I calculated the minimum direct gaps of 12 crystals that contain titanium with BLYP, using SIESTA, and collect the results in the table below. The structures used here had been relaxed with PBE in advance. The mean atomic mass column requires no calculation, as it is determined by the formula of each crystal.

\begin{tabular}{lrr}
\hline
crystal & minimum direct gap (eV) & mean atomic mass (u) \\
\hline
Mg2TiGeO6 (R3) & 3.180 & 26.5 \\
BaMgTi2O6 (Pmm2) & 3.044 & 35.3 \\
BaCaTi2O6 (Pmm2) & 2.758 & 36.9 \\
BaTi2PbO6 (Pmm2) & 2.696 & 53.6 \\
BaSrTi2O6 (Pmm2) & 2.318 & 41.7 \\
NaScTi2O6 (I-42m) & 2.083 & 26.0 \\
Zr2TiO6 (P-3m1) & 2.055 & 36.3 \\
Ba2HfTiO6 (P4/mmm) & 2.000 & 59.7 \\
PbTiO3 (I4/mcm) & 1.694 & 60.6 \\
TiGeO4 (Cmmm) & 1.108 & 30.7 \\
TiSiO4 (Cmmm) & 1.064 & 23.3 \\
TiC (P6\_3mc) & 0.521 & 29.9 \\
\hline
\end{tabular}

The minimum direct gaps and mean atomic masses in the table do not vary together in any evident manner. Of the crystals in the table, Mg2TiGeO6 has the largest minimum direct gap, 3.180 eV, and TiC has the smallest, 0.521 eV. Splitting the table, the 5 crystals that contain barium average 2.563 eV in minimum direct gap, while the others average 1.672 eV.